The maximum shift of a host atom and outward shift of the neighbours given here for 7 point defects in crystals that contain germanium are results of rigid-ion Morse calculations carried out with LAMMPS 22 Jul 2025.

| crystal | crystal structure | defect | max. shift of a host atom (Å) | mean outward shift of neighbours (Å) |
|---|---|---|---|---|
| BaSrZrGeO6 | F-43m | Sr-on-Ba antisite, cell of 40 atoms | 0.0 | −0.024 |
| Si3GeO8 | Immm | Ge-on-Si antisite (site 2 of 2), cell of 48 atoms | 0.0 | 0.041 |
| TiGeO4 | Cmmm | Ge-on-Ti antisite, cell of 24 atoms | 0.0 | −0.038 |
| SiGe3O8 | P2 | Si-on-Ge antisite (site 3 of 3), cell of 24 atoms | 0.1 | −0.034 |
| ZrGeO4 | I4_1/a | Ge-on-Zr antisite, cell of 24 atoms | 0.2 | −0.039 |
| Zr2SiGeO8 | P-4m2 | Ge-on-Zr antisite, cell of 24 atoms | 0.2 | −0.244 |
| Zr3GeO8 | I-42m | Ge-on-Zr antisite (8-fold site), cell of 24 atoms | 0.4 | −0.039 |

The outward shift of the neighbours ranges from −0.244 Å for the Ge-on-Zr antisite in Zr2SiGeO8 to 0.041 Å for the Ge-on-Si antisite in Si3GeO8. The outward shift of the neighbours mostly decreases as the maximum shift of a host atom increases.

An exception is the Ge-on-Zr antisite in Zr3GeO8: its maximum shift of a host atom is larger than that of the Ge-on-Zr antisite in Zr2SiGeO8 (0.4 Å against 0.2 Å), yet its outward shift of the neighbours is larger (−0.039 Å against −0.244 Å). Averaged over the 4 crystals that contain zirconium, the outward shift of the neighbours is −0.086 Å. Over the other crystals it is −0.010 Å.